The following table gives calculated values for 7 crystals that contain indium: the densities of states near the Fermi level, obtained with LDA in CP2K. The structures used here come from an earlier relaxation with r2SCAN. Note on the mass column: these values follow from the formulas and are not calculated results.

| crystal | structure | DOS within 0.2 eV of the Fermi level (states/eV per atom) | mean atomic mass (u) |
|---|---|---|---|
| In3Te2S | I4/mmm | 0.4 | 105.29 |
| In3Te2S | P-3m1 | 0.5 | 105.29 |
| In4Ni5Sn | Cm | 0.7 | 87.15 |
| In4CuAg3 | Pmm2 | 0.4 | 105.80 |
| InSbTeSe | Ima2 | 0.3 | 110.79 |
| In2Ni3Sb2 | C2/m | 0.4 | 92.75 |
| V5In | Cmmm | 0.8 | 61.59 |

As a tendency, a higher density of states near the Fermi level goes with a lower mean atomic mass. A few crystals may depart from it. Compare In3Te2S (P-3m1) with In2Ni3Sb2: the density of states near the Fermi level is higher for In3Te2S (P-3m1) (0.5 states/eV per atom) than for In2Ni3Sb2 (0.4 states/eV per atom), while the mean atomic mass of In3Te2S (P-3m1) (105.29 u) is higher than that of In2Ni3Sb2 (92.75 u). This is an exception to the tendency. Of the crystals in the table, V5In has the highest density of states near the Fermi level (0.8 states/eV per atom) and InSbTeSe has the lowest density of states near the Fermi level (0.3 states/eV per atom). If we take only the 3 crystals that contain tellurium, the mean density of states near the Fermi level is 0.4 states/eV per atom. The crystals outside this group give a mean of 0.6 states/eV per atom.